Computed work function and mean nearest-neighbour distance of some films that contain bismuth

Here we compare 11 films that contain bismuth by their work function and mean nearest-neighbour distance. The values are not measured but calculated, with LDA in SIESTA.

```
crystal          crystal structure                     film  work function (eV)  mean nearest-neighbour distance (Å)
KNa2Bi(10-10)                    –    9 Å, K at the surface               1.734                                3.034
CrPtBiSb(10-10)                  –   7 Å, Bi at the surface               4.418                                2.704
InBi(100)                   P4/nmm                    9.8 Å               4.108                                3.076
PdBiSb(010)                    P-1                   10.9 Å               4.478                                2.744
Na11Au4Bi5(110)                  –  13 Å, Au at the surface               3.791                                2.993
Na11Ag4Bi5(110)                  –  13 Å, Ag at the surface               3.709                                3.018
Na3Bi(110)                       –  13 Å, Na at the surface               3.189                                3.167
GaInBiSb(11-20)                R3m                    6.8 Å               4.489                                2.727
In2Bi3(11-20)                    –  12 Å, In at the surface               3.796                                3.067
Bi3Sb2(11-20)                    –  12 Å, Sb at the surface               4.746                                2.902
Sn2Bi3(11-20)                    –  12 Å, Sn at the surface               4.149                                2.994
```

Of all the crystals listed, Bi3Sb2(11-20) has the largest work function (4.746 eV) and KNa2Bi(10-10) the smallest (1.734 eV). There is a tendency for work function and mean nearest-neighbour distance to run in opposite directions: a larger work function generally comes with a smaller mean nearest-neighbour distance.

The tendency has exceptions. One is InBi(100), which has a larger work function than Na11Ag4Bi5(110) (4.108 eV against 3.709 eV) but a mean nearest-neighbour distance of 3.076 Å, larger than the 3.018 Å of Na11Ag4Bi5(110). Averaged over the 4 crystals that contain sodium, the work function is 3.106 eV. Over the remaining crystals it is 4.312 eV.